This table covers 13 point defects in crystals that contain calcium. Its columns hold the distance to the site's neighbours and change in volume per atom, which we obtain from r2SCAN calculations in the unnamed code.

```
crystal      crystal structure                      defect  mean distance to neighbours (Å)  change in volume (%)
CaTiO3                    Pnma  Bi-doped, cell of 40 atoms                            2.164                   4.1
CaF2                  fluorite                       5% Nb                            2.320                  -0.4
CaO2                      C2/c                       25% Y                            2.350                   2.0
CaWO4                   I4_1/a                      25% Bi                            2.454                   1.1
Ca3GeS                    Pnma                     12.5% N                            2.473                  -2.4
CaAl2O4                 P2_1/m                     12.5% P                            2.485                  21.7
CaAu2Ge2                I4/mmm  Al-doped, cell of 25 atoms                            2.514                  -0.2
Ca3SiO5                    R3m  Cl-doped, cell of 27 atoms                            2.578                   5.9
Ca2AsH                  P4/mmm  Ge-doped, cell of 32 atoms                            3.063                   0.4
Ca3Ag3SbAs2              P-62m  Au-doped, cell of 54 atoms                            3.176                  -0.1
Ca5P8                     C2/m   K-doped, cell of 26 atoms                            3.183                   2.0
Ca4Bi2O                 I4/mmm                      10% Te                            3.365                   0.0
Ca3SnO                   Pm-3m                      25% Bi                            3.445                   0.2
```

Here the change in volume per atom gives no clear guide to the distance to the site's neighbours. The change in volume per atom is largest for CaAl2O4 with 12.5% P and smallest for Ca3GeS with 12.5% N: 21.7 % against -2.4 %.